The table lists the density of states near the Fermi level and outward shift of the neighbours of 9 point defects in crystals that contain cobalt, as calculated with PBE in the unnamed code.

| crystal | crystal structure | defect | DOS within 0.4 eV of the Fermi level (states/eV per atom) | mean outward shift of neighbours (Å) |
|---|---|---|---|---|
| Co4NiSi10 | C2/m | Si vacancy (site 3 of 5), cell of 44 atoms | 0.33 | −0.11 |
| Co3NiSi8 | I4/mmm | Co vacancy (site 1 of 2), cell of 23 atoms | 0.28 | −0.06 |
| YGa5Co | P4/mmm | Co vacancy, cell of 27 atoms | 0.39 | −0.05 |
| FeCo | C2/m | Fe vacancy (next to 6 Co and 2 Fe), cell of 23 atoms | 0.81 | −0.04 |
| Y2Ga8Co | P4/mmm | Ga vacancy (site 3 of 3), cell of 32 atoms | 0.38 | −0.03 |
| CoSi2 | fluorite | Co vacancy, cell of 23 atoms | 0.36 | −0.02 |
| Al2CoNi | P4/mmm | Al vacancy, cell of 31 atoms | 0.53 | −0.02 |
| CoNiPt | P3m1 | Co-on-Ni antisite, cell of 27 atoms | 1.17 | −0.01 |
| CoRh | WC type | Rh-on-Co antisite, cell of 36 atoms | 1.23 | 0.03 |

Of all crystals listed, the Rh-on-Co antisite in CoRh has the largest outward shift of the neighbours (0.03 Å), while the Si vacancy in Co4NiSi10 has the smallest (−0.11 Å). The table shows a tendency for the density of states near the Fermi level to be higher in crystals whose outward shift of the neighbours is larger.

One exception concerns the Co vacancy in CoSi2 and the Fe vacancy in FeCo. The outward shift of the neighbours is larger for the Co vacancy in CoSi2 (−0.02 Å) than for the Fe vacancy in FeCo (−0.04 Å), while the density of states near the Fermi level of the Co vacancy in CoSi2, at 0.36 states/eV per atom, is lower than that of the Fe vacancy in FeCo, at 0.81 states/eV per atom. The mean outward shift of the neighbours is −0.06 Å for the 3 crystals that contain silicon and −0.02 Å for the others.